Calculated values of the volume per atom and density are given below for 10 crystals that contain magnesium. They were obtained with PBE, using the unnamed code. No calculation enters the mean atomic mass, which is fixed by the formula of each crystal.

```
crystal      structure  mean atomic mass (u)  volume per atom (Å³)  density (g/cm³)
Eu2MgSb2        P4/mmm                   114                 53.82              3.5
MgI2            P4/mmm                    93                 42.80              3.6
CsMg3       Cu3Au type                    51                 38.23              2.2
Mg4Sn            Im-3m                    43                 30.03              2.4
MgCr         CsCl type                    38                 18.36              3.5
MgS               P3m1                    28                 23.12              2.0
Mg2Si     antifluorite                    26                 21.49              2.0
LiMgCl2          P-4m2                    26                 24.00              1.8
MgBe2F4           Cmme                    17                 13.67              2.1
MgB2H8          P4_2nm                     5                  8.76              0.9
```

As a rule, though not without exceptions, the crystals with the higher mean atomic masses are also those with the higher densities. An exception is provided by CsMg3 and MgCr. The mean atomic mass is higher for CsMg3, at 51 u compared with 38 u, yet the density of CsMg3 is lower, at 2.2 g/cm³ compared with 3.5 g/cm³.

Since density is the mean atomic mass divided by the volume per atom, the heavier atoms of CsMg3 are outweighed by the space they occupy. The volume per atom is 38.23 Å³ for CsMg3 and 18.36 Å³ for MgCr, and this difference accounts for the lower density of CsMg3. The values of the density extend from 0.9 g/cm³, obtained for MgB2H8, up to 3.6 g/cm³, obtained for MgI2.